**Lattice parameter a and minimum direct gap of crystals with the zinc-blende structure**

For 9 crystals with the zinc-blende structure, we calculated the lattice parameter a and minimum direct gap. The calculations used vdW-DF-cx and were carried out in SIESTA. The mean atomic mass needs no simulation. Each formula determines it.

\begin{tabular}{lrrr}
\hline
crystal & a (Å) & minimum direct gap (eV) & mean atomic mass (u) \\
\hline
GaN & 4.535 & 1.6 & 41.9 \\
BN & 3.629 & 8.8 & 12.4 \\
ZnO & 4.587 & 0.8 & 40.7 \\
TiGe & 5.809 & 0.2 & 60.2 \\
ZnSe & 5.649 & 1.5 & 72.2 \\
GaAs & 5.738 & 0.2 & 72.3 \\
GaP & 5.503 & 1.7 & 50.3 \\
ZnS & 5.374 & 2.3 & 48.7 \\
SiC & 4.390 & 4.5 & 20.0 \\
\hline
\end{tabular}

The series ZnO 0.8 eV, ZnS 2.3 eV, ZnSe 1.5 eV swaps one element for the next one down its group. The minimum direct gap goes up at some steps and down at others. The lattice parameter a and the minimum direct gap mostly pull in opposite directions. A larger lattice parameter a usually comes with a smaller minimum direct gap. Compare GaP with ZnO. The lattice parameter a is 5.503 Å for GaP and 4.587 Å for ZnO. The minimum direct gap is 1.7 eV for GaP and 0.8 eV for ZnO. So GaP has the larger lattice parameter a but the larger minimum direct gap. ZnS and GaN also go against the trend. ZnS has the larger lattice parameter a, at 5.374 Å against 4.535 Å. Yet its minimum direct gap of 2.3 eV is larger than the 1.6 eV of GaN.